### Computed band gap, mean nearest-neighbour distance and density of states near the Fermi level of films that contain sulfur

This page collects 11 films that contain sulfur together with their band gap, mean nearest-neighbour distance and density of states near the Fermi level, which we calculated with PBE using VASP.

| crystal | crystal structure | film | band gap (eV) | mean nearest-neighbour distance (Å) | DOS within 0.2 eV of the Fermi level (states/eV per atom) |
|---|---|---|---|---|---|
| Ni3S2(10-11) | – | 12 Å, Ni at the surface | 0.00 | 2.231 | 0.54 |
| TiTaS2(100) | Imm2 | 4.9 Å | 0.00 | 2.464 | 0.54 |
| Hf3W3S2O10(010) | – | 10 Å, S at the surface | 0.00 | 2.060 | 0.60 |
| YS(001) | rock salt | 11.1 Å | 0.00 | 2.734 | 0.52 |
| KNiS2(001) | C2/c | 10.2 Å | 0.00 | 2.378 | 0.80 |
| Nb2CS(010) | Imm2 | 9.5 Å | 0.00 | 2.278 | 0.60 |
| NiS(10-10) | NiAs type | 12.0 Å | 0.00 | 2.341 | 0.73 |
| PdSbS(001) | P2_13 | 6.3 Å | 0.00 | 2.474 | 0.50 |
| Mg2Ni7S6(10-11) | – | 12 Å, Mg at the surface | 0.00 | 2.261 | 0.60 |
| Ir5S2O8(100) | – | 11 Å, S at the surface | 0.00 | 2.013 | 0.62 |
| CuAsS(001) | Pnma | 5.5 Å | 0.00 | 2.179 | 0.32 |

The mean nearest-neighbour distance does not follow the density of states near the Fermi level in any recognisable pattern across this set. YS(001) shows the largest mean nearest-neighbour distance in this set, 2.734 Å, and Ir5S2O8(100) the smallest, 2.013 Å.